Calculations with PBEsol+DMFT in w2dynamics 1.1.5 on the bands of Quantum ESPRESSO 7.5 supply the maximum lasting d-shell moment and maximum instantaneous d-shell moment of the 8 crystals that contain titanium shown below. Structural relaxation preceded these calculations and was carried out with r2SCAN. The DMFT results are for the paramagnetic state at 600 K. It should be understood that the mean atomic mass follows from the formula and is not a calculated result.

| crystal | structure | mean atomic mass (u) | max. lasting moment of a d shell (μB) | max. instantaneous moment of a d shell (μB) |
|---|---|---|---|---|
| Ti2CrSiC4 | P3m1 | 27.98 | 1.6 | 2.3 |
| Ti3Ag5 | Amm2 | 85.37 | 1.1 | 1.9 |
| TiVO4 | I-4m2 | 27.13 | 0.9 | 1.5 |
| Ti3NiS6 | R-3 | 39.47 | 0.3 | 1.5 |
| Ti3SnC | Pm-3m | 54.86 | 0.3 | 1.6 |
| Ti2VSiC4 | P3m1 | 27.85 | 0.2 | 1.7 |
| Ba3Ti2TaO9 | P-3m1 | 55.51 | 0.2 | 1.2 |
| TiN | NiAs type | 30.94 | 0.1 | 1.4 |

The maximum lasting d-shell moment ranges from 0.1 μB for TiN to 1.6 μB for Ti2CrSiC4. The maximum lasting d-shell moment generally increases with the maximum instantaneous d-shell moment. Where the maximum instantaneous d-shell moment is larger, the maximum lasting d-shell moment is for the most part larger too. Compare Ti2VSiC4 and TiVO4: the maximum instantaneous d-shell moment is larger for Ti2VSiC4 (1.7 μB against 1.5 μB), whereas the maximum lasting d-shell moment of Ti2VSiC4 is smaller (0.2 μB against 0.9 μB). This does not follow the tendency.